Computed electron affinity, minimum direct gap and ionisation energy for a set of films that contain iodine

Using Quantum ESPRESSO, we computed the electron affinity, minimum direct gap and ionisation energy of 9 films that contain iodine at the PBE level. The results are listed in the table.

```
crystal,crystal structure,film,electron affinity (eV),minimum direct gap (eV),ionisation energy (eV)
SrI2(100),Pnma,12.6 Å,2.4,3.876,6.31
CsI(110),–,"11 Å, Cs at the surface",1.7,3.461,5.16
K2IBr(110),P4/mmm,8.9 Å,2.0,3.240,5.20
CsPbI3(010),Pnma,7.3 Å,3.4,2.812,6.16
Tl3ICl2(11-20),P-6m2,6.9 Å,3.0,2.458,5.41
BiSeI(010),Pnma,4.2 Å,4.0,2.062,6.00
CsI3(001),Pnma,10.5 Å,4.1,1.921,6.02
Cs2PtI3Cl3(11-20),R3m,8.0 Å,4.6,1.428,6.00
Cs2PtI2Br4(110),–,"8 Å, I at the surface",4.7,1.038,5.73
```

With a minimum direct gap of 3.876 eV, SrI2(100) stands at the upper end of the range, while Cs2PtI2Br4(110), at 1.038 eV, marks the lower end. A larger minimum direct gap is, for most of the crystals, accompanied by a smaller electron affinity. Comparing SrI2(100) and CsI(110) shows a deviation from this behaviour, since SrI2(100) combines a larger minimum direct gap (3.876 eV against 3.461 eV) with an electron affinity that is larger (2.4 eV against 1.7 eV).